### Table of refractive index and formation energy for crystals that contain germanium

This table covers 13 crystals that contain germanium. For each, it gives the refractive index and formation energy. We calculated them with r2SCAN in the unnamed code.

<table>
<tr><th>crystal</th><th>structure</th><th>long-wavelength refractive index</th><th>formation energy (eV/atom)</th></tr>
<tr><td>Mg2GeSnO6</td><td>R3</td><td>1.87</td><td>−2.28</td></tr>
<tr><td>SrAl2Ge2O8</td><td>P-3</td><td>1.62</td><td>−2.67</td></tr>
<tr><td>TiSi2GeO8</td><td>C2</td><td>1.60</td><td>−2.72</td></tr>
<tr><td>Si2GeSnO8</td><td>P1</td><td>1.61</td><td>−2.30</td></tr>
<tr><td>GeO2</td><td>P6_222</td><td>1.61</td><td>−1.68</td></tr>
<tr><td>Hf2GeN4</td><td>I-42d</td><td>2.62</td><td>−1.20</td></tr>
<tr><td>Si3Ge3N8</td><td>Pm</td><td>2.09</td><td>−0.71</td></tr>
<tr><td>TiGe3N4O2</td><td>P1</td><td>2.05</td><td>−0.98</td></tr>
<tr><td>Si5GeN8</td><td>Pm</td><td>2.03</td><td>−1.09</td></tr>
<tr><td>Mg2GeSnO6</td><td>C2/m</td><td>1.93</td><td>−2.17</td></tr>
<tr><td>Mg2GeSnAsP3</td><td>P1</td><td>2.94</td><td>−0.40</td></tr>
<tr><td>GeSn3O8</td><td>Immm</td><td>2.04</td><td>−1.82</td></tr>
<tr><td>Si2GeN4</td><td>I-42d</td><td>2.16</td><td>−0.83</td></tr>
</table>

There is a trend between the refractive index and the formation energy. Crystals with a higher refractive index mostly show a higher formation energy. Mg2GeSnO6 (R3) and GeO2 break the pattern. The refractive index is 1.87 for Mg2GeSnO6 (R3) and 1.61 for GeO2. The formation energy is −2.28 eV/atom for Mg2GeSnO6 (R3) and −1.68 eV/atom for GeO2, so that of Mg2GeSnO6 (R3) is lower. Hf2GeN4 and Si3Ge3N8 also break the trend. Hf2GeN4 has the higher refractive index, 2.62 compared with 2.09. But its formation energy, −1.20 eV/atom, is lower than the −0.71 eV/atom of Si3Ge3N8.